Elastic constant C33, minimum direct gap and mean nearest-neighbour distance of crystals of space group P3_221

We calculated elastic constant C33, minimum direct gap and mean nearest-neighbour distance for 8 crystals of space group P3_221 with PBE+D3(BJ), running VASP 6.6.1. The values follow.

| crystal | C33 (GPa) | minimum direct gap (eV) | mean nearest-neighbour distance (Å) |
|---|---|---|---|
| S | 123.7 | 2.20 | 2.08 |
| SiO2 | 104.6 | 6.09 | 1.62 |
| Se | 98.5 | 0.50 | 2.44 |
| CdSe | 69.5 | 0.66 | 2.64 |
| HgSe | 56.3 | 0.66 | 2.56 |
| HgTe | 52.2 | 0.59 | 2.76 |
| HgS | 50.0 | 1.25 | 2.41 |
| SnO2 | 42.5 | 1.69 | 1.97 |

- The highest elastic constant C33 is that of S, at 123.7 GPa, and the lowest is that of SnO2, at 42.5 GPa.
- Across these crystals, minimum direct gap and elastic constant C33 appear unrelated.
- The elastic constant C33 averages 52.8 GPa among the 3 crystals that contain mercury and 87.8 GPa among the rest.